We calculated the formation energy and volume per atom of 15 crystals that contain nitrogen with revPBE, using SIESTA 5.4.2. The results are listed below.

```
crystal           formation energy (eV/atom)  volume per atom (Å³)
ZnSnN2 (P3m1)                          0.141                14.571
Ge3N4 (P6_3/m)                         0.089                13.169
AlIn4Sb2N3 (R3m)                      -0.074                21.118
TaNbN2 (P3m1)                         -0.838                13.341
NbN (wurtzite)                        -0.840                13.404
YGaN2 (P3m1)                          -0.876                15.550
VN (wurtzite)                         -0.886                10.925
Ta2WN3 (P-62m)                        -0.905                11.529
ScGaN2 (R-3m)                         -0.974                10.880
Y2AlInN4 (Pmm2)                       -1.008                13.099
TaNb2VN4 (R3m)                        -1.021                10.481
TaNbN2 (Imm2)                         -1.208                11.050
Ti5C2N3 (C2/m)                        -1.501                 9.967
Ti3NbN4 (P4/mmm)                      -1.637                10.097
Zr3Hf2N5 (Immm)                       -1.815                12.167
```

Compared pair by pair, the crystal whose formation energy is higher usually has the larger volume per atom too. Ge3N4 and YGaN2 run counter to this tendency. The formation energy of Ge3N4 (0.089 eV/atom) exceeds that of YGaN2 (-0.876 eV/atom), whereas the volume per atom of Ge3N4 (13.169 Å³) is smaller than that of YGaN2 (15.550 Å³). Of all entries, ZnSnN2 has the highest formation energy (0.141 eV/atom) and Zr3Hf2N5 the lowest formation energy (-1.815 eV/atom).

The calculated densities are probably slightly too low, because revPBE usually gives slightly larger volumes than measured.